**Volume per atom and elastic constant C33 across crystals that contain rhenium**

The following table covers 11 crystals that contain rhenium and gives their volume per atom and elastic constant C33 as calculated with PET-OMAD-S in UPET.

```
crystal,structure,volume per atom (Å³),C33 (GPa)
ReWO6,P4/mbm,13.3,634.7
NbRe2,CdI2 type,15.4,413.1
CuRe,P4/mmm,13.1,321.3
MgReAs2,R3m,23.3,59.6
ReMoO6,P6/mmm,14.7,543.4
ReWO6,P4/mmm,13.5,628.4
Ba2CaReS6,I4/m,23.9,88.9
ReWTeSe9,P3m1,25.6,42.6
Re3As2S3,P-62m,15.7,220.2
RhRe,P4/mmm,13.9,498.7
ReB2,P6_3/mmc,9.0,910.2
```

At 910.2 GPa, the elastic constant C33 of ReB2 is the highest in the set. ReWTeSe9 has the lowest, 42.6 GPa. The volume per atom and the elastic constant C33 mostly move in opposite directions across the table. The trend fails for ReMoO6 against CuRe: ReMoO6 leads in volume per atom (14.7 Å³ against 13.1 Å³), but its elastic constant C33 is higher (543.4 GPa against 321.3 GPa). Averaged over the 3 crystals that contain oxygen, the elastic constant C33 is 602.2 GPa. The other crystals average 319.3 GPa.